Calculated volume per atom, formation energy and Fermi velocity of crystals with the Heusler structure

All of the numbers in the following table come from calculations with SCAN, run in VASP. They give the volume per atom, formation energy and Fermi velocity of 8 crystals with the Heusler structure.

\begin{tabular}{lrrr}
\hline
crystal & volume per atom (Å³) & formation energy (eV/atom) & mean Fermi velocity (×10⁵ m/s) \\
\hline
Mg2CdAg & 18.69 & -0.2293 & 13.4 \\
Mg2CdAu & 18.05 & -0.4913 & 13.5 \\
Al2NiAg & 13.54 & -0.3766 & 11.3 \\
CdCo2Ge & 13.30 & 0.2248 & 4.8 \\
Li2AgSb & 17.07 & -0.4280 & 6.8 \\
LiNi2Sn & 12.91 & -0.2607 & 5.3 \\
Mg2CdCu & 17.42 & -0.1274 & 12.8 \\
LiAl2Rh & 13.27 & -0.8662 & 8.7 \\
\hline
\end{tabular}

If we sort the table by volume per atom, Mg2CdAg comes out on top with 18.69 Å³, and LiNi2Sn sits at the bottom with 12.91 Å³. The volume per atom and the Fermi velocity generally go up together here: where the volume per atom is larger, the Fermi velocity is usually higher too. We should not expect the rule to hold for every pair. For Mg2CdAg and Mg2CdAu, the volume per atom values are 18.69 Å³ and 18.05 Å³, so Mg2CdAg has the larger one, but the Fermi velocity values are 13.4 ×10⁵ m/s and 13.5 ×10⁵ m/s, and the Fermi velocity of Mg2CdAg is lower. Averaged over the 3 crystals that contain magnesium, the volume per atom is 18.05 Å³. For all the other crystals, the average is 14.02 Å³.